### Calculated densities for crystals of space group P-3m1

For 11 crystals of space group P-3m1, densities were calculated with PBEsol using VASP 6.6.1. The results are listed below. Mean atomic mass is taken from the formula and is not an output of the calculations.

\begin{tabular}{lrr}
\hline
crystal & density (g/cm³) & mean atomic mass (u) \\
\hline
Hg3Sb2 & 10.569 & 169 \\
Bi2Se & 9.149 & 166 \\
Hg3Se2S & 9.919 & 132 \\
Ba2NbSbTe6 & 6.206 & 125 \\
Cs3Sn2PbBr9 & 4.437 & 104 \\
SrCd2As2 & 6.125 & 92 \\
ZrCu2Sb2 & 7.670 & 92 \\
Ba3CaRu2Se9 & 5.821 & 91 \\
K2AuCl3 & 4.046 & 64 \\
Nb4Al2CN & 6.670 & 56 \\
Al7InAs8 & 5.006 & 56 \\
\hline
\end{tabular}

In most pairs of crystals, the one with the higher density also has the higher mean atomic mass. Nb4Al2CN and Cs3Sn2PbBr9 do not fit this pattern. Density is higher for Nb4Al2CN (6.670 g/cm³ against 4.437 g/cm³), while its mean atomic mass is lower (56 u against 104 u). Cs3Sn2PbBr9 has the heavier atoms, yet it is less dense than Nb4Al2CN. The reason is the volume per atom: 39.0 Å³ for Cs3Sn2PbBr9 against 14.1 Å³ for Nb4Al2CN.